# Computed formation energy and mean nearest-neighbour distance, crystals that contain lithium

Below are formation energy and mean nearest-neighbour distance for 9 crystals that contain lithium. All values come from SevenNet-0+D3(BJ) calculations run in SevenNet.

```
crystal,formation energy (eV/atom),mean nearest-neighbour distance (Å)
LiAlF4 (Cmmm),-3.35,1.84
LiTaO2 (P6_3/mmc),-2.42,2.12
LiTa2CuO6 (R32),-2.41,1.98
Li2AgF3 (C2/m),-2.23,2.05
LiGaO2 (P4_12_12),-2.10,1.87
LiBr (wurtzite),-1.74,2.51
LiBr (CsCl type),-1.53,2.97
LiAlBr4 (Cmmm),-1.44,2.50
KLiBi2O6 (R32),-1.20,2.15
```

For most crystals, the larger the mean nearest-neighbour distance, the higher the formation energy. Compare LiTaO2 and LiGaO2. With 2.12 Å, the mean nearest-neighbour distance of LiTaO2 is larger than the 1.87 Å of LiGaO2, yet its formation energy, -2.42 eV/atom, is lower than -2.10 eV/atom. The mean nearest-neighbour distance hardly separates LiTaO2 (2.12 Å) from KLiBi2O6 (2.15 Å), while the formation energy does, with -2.42 eV/atom against -1.20 eV/atom.